### Results for point defects in crystals that contain zinc: maximum gap near the Fermi level and maximum atomic spin moment

Calculations with HSEsol in VASP gave the maximum gap near the Fermi level and maximum atomic spin moment of 10 point defects in crystals that contain zinc. These values are collected in the table. The structures used here come from an earlier relaxation with r2SCAN.

```
crystal,crystal structure,defect,max. gap near the Fermi level (eV),max. spin moment of an atom (μB)
Ba2ZnMoO6,Fm-3m,"Zn vacancy, cell of 39 atoms",3.15,0.155
ZnCO3,R-3c,"C vacancy, cell of 39 atoms",2.26,1.075
Zn2Sn3O8,P6_3mc,"N-doped, cell of 26 atoms",2.06,0.565
MgZnSiO4,Imma,"Zn vacancy, cell of 27 atoms",3.47,0.214
Mg2ZnO3,P-3m1,16.7% N,2.30,0.560
MgZn3O4,P3m1,16.7% Ag,0.61,0.575
ZnCdTe2,R3m,"Cd vacancy, cell of 27 atoms",1.15,0.226
ZrZnF6,Fm-3m,16.7% O,5.67,0.794
Mg3ZnO4,P3m1,"Au-doped, cell of 32 atoms",1.69,0.339
MgZnO2,Pmc2_1,"Ag-doped, cell of 32 atoms",1.80,0.385
```

Here the maximum gap near the Fermi level does not follow the maximum atomic spin moment in any clear pattern.